Below are calculated values of the band gaps for 21 crystals of three elements. The method throughout was GLLB-SC, run in GPAW. The geometries used here come from an earlier relaxation with PBEsol. The mean atomic mass is not a calculated result. It follows directly from the formula.

```
crystal      structure  mean atomic mass (u)  band gap (eV)
Pb3Te2Se          Immm                   159            1.0
NbFeSb    half-Heusler                    90            1.3
Ge4Te3S             Pm                    88            0.4
ZnIn2Se4           I-4                    87            2.0
AlIn3As4         P-4m2                    84            0.7
Mg4Te3Se            Cm                    70            4.1
GaBiO3             R3c                    65            5.1
ZnSnP2           I-42d                    62            1.7
HfSnO4            Cmmm                    60            4.9
NaTaN2            R-3m                    58            2.6
FeAsS           P2_1/c                    54            1.2
MgTa2O6       P4_2/mnm                    54            5.3
SrClF         P6_3/mmc                    47           10.0
K4ZnP2            R-3m                    41            3.3
SiGeS4             I-4                    38            3.9
AlInO3             R3c                    38            4.6
LiZnP     half-Heusler                    34            2.2
HfSi5N8            I-4                    31            5.6
MgZnO2              C2                    30            4.2
ZnSiO3            Ibam                    28            6.5
Mg2SiO4         spinel                    20            8.7
```

On the whole, crystals with a higher mean atomic mass have a smaller band gap. The tendency is not without exceptions. Compare GaBiO3 and LiZnP. Although GaBiO3 has the higher mean atomic mass (65 u, with 34 u for LiZnP), its band gap is larger, at 5.1 eV against 2.2 eV. The same happens with SrClF and MgZnO2. With 47 u for SrClF against 30 u for MgZnO2, SrClF has the higher mean atomic mass, and still its band gap (10.0 eV) is larger than that of MgZnO2 (4.2 eV).